**Calculated ionisation energy, electron affinity, band gap and mean nearest-neighbour distance of films with (001) faces that contain sulfur**

For each of 10 films with (001) faces that contain sulfur, the ionisation energy, electron affinity, band gap and mean nearest-neighbour distance were calculated with PBEsol using VASP 6.6.1 and are given in the table below.

```json
[
  {"crystal": "Ti2SO3(001)", "crystal structure": "–", "film": "9 Å, S at the surface", "ionisation energy (eV)": 7.169, "electron affinity (eV)": 5.203, "band gap (eV)": 2.0, "mean nearest-neighbour distance (Å)": 1.898},
  {"crystal": "KNa2SbS4(001)", "crystal structure": "I-42m", "film": "11.7 Å", "ionisation energy (eV)": 6.117, "electron affinity (eV)": 3.929, "band gap (eV)": 2.2, "mean nearest-neighbour distance (Å)": 2.585},
  {"crystal": "SnS2(001)", "crystal structure": "Fd-3m", "film": "10.4 Å", "ionisation energy (eV)": 5.980, "electron affinity (eV)": 5.115, "band gap (eV)": 0.9, "mean nearest-neighbour distance (Å)": 2.521},
  {"crystal": "BaZrS3(001)", "crystal structure": "Pnma", "film": "10.4 Å", "ionisation energy (eV)": 5.810, "electron affinity (eV)": 4.874, "band gap (eV)": 0.9, "mean nearest-neighbour distance (Å)": 2.592},
  {"crystal": "K3SbS4(001)", "crystal structure": "I-43m", "film": "11.5 Å", "ionisation energy (eV)": 5.787, "electron affinity (eV)": 3.616, "band gap (eV)": 2.2, "mean nearest-neighbour distance (Å)": 2.645},
  {"crystal": "CdBiS2Cl(001)", "crystal structure": "Pnma", "film": "12.5 Å", "ionisation energy (eV)": 5.109, "electron affinity (eV)": 4.117, "band gap (eV)": 1.0, "mean nearest-neighbour distance (Å)": 2.559},
  {"crystal": "CaS(001)", "crystal structure": "rock salt", "film": "5.6 Å", "ionisation energy (eV)": 4.934, "electron affinity (eV)": 2.371, "band gap (eV)": 2.6, "mean nearest-neighbour distance (Å)": 2.769},
  {"crystal": "KSbS2(001)", "crystal structure": "C2/c", "film": "5.8 Å", "ionisation energy (eV)": 4.856, "electron affinity (eV)": 3.580, "band gap (eV)": 1.3, "mean nearest-neighbour distance (Å)": 2.594},
  {"crystal": "SrS(001)", "crystal structure": "–", "film": "15 Å, Sr at the surface", "ionisation energy (eV)": 4.569, "electron affinity (eV)": 2.267, "band gap (eV)": 2.3, "mean nearest-neighbour distance (Å)": 2.960},
  {"crystal": "MgSnS2(001)", "crystal structure": "–", "film": "10 Å, Sn at the surface", "ionisation energy (eV)": 4.281, "electron affinity (eV)": 3.662, "band gap (eV)": 0.6, "mean nearest-neighbour distance (Å)": 2.579}
]
```

The electron affinity and the mean nearest-neighbour distance tend to move in opposite directions. Where the electron affinity is larger, the mean nearest-neighbour distance is mostly smaller. Compare BaZrS3(001) and MgSnS2(001). The electron affinity is 4.874 eV for BaZrS3(001) and 3.662 eV for MgSnS2(001), and the mean nearest-neighbour distance is 2.592 Å for BaZrS3(001) and 2.579 Å for MgSnS2(001). The crystal with the larger electron affinity thus has the larger mean nearest-neighbour distance, against the tendency.